**Computed volume per atom and density of selected elemental crystals**

We calculated the volume per atom and density of 8 elemental crystals with AM05, using VASP. The table shows the results.

| crystal | structure | volume per atom (Å³) | density (g/cm³) |
|---|---|---|---|
| Mg | hcp | 22.6 | 1.8 |
| Os | hcp | 13.8 | 22.9 |
| Bi | bcc | 29.9 | 11.6 |
| Mo | bcc | 15.3 | 10.4 |
| Mg | bcc | 22.5 | 1.8 |
| As | Pm-3m | 19.4 | 6.4 |
| Sn | bcc | 25.9 | 7.6 |
| Zr | hcp | 22.5 | 6.7 |

The volume per atom ranges from 13.8 Å³ for Os to 29.9 Å³ for Bi. The volume per atom does not follow the density in any clear way for these crystals. To obtain the density in g/cm³, the mean atomic mass in u is divided by the volume per atom in Å³, and the result is multiplied by 1.6605.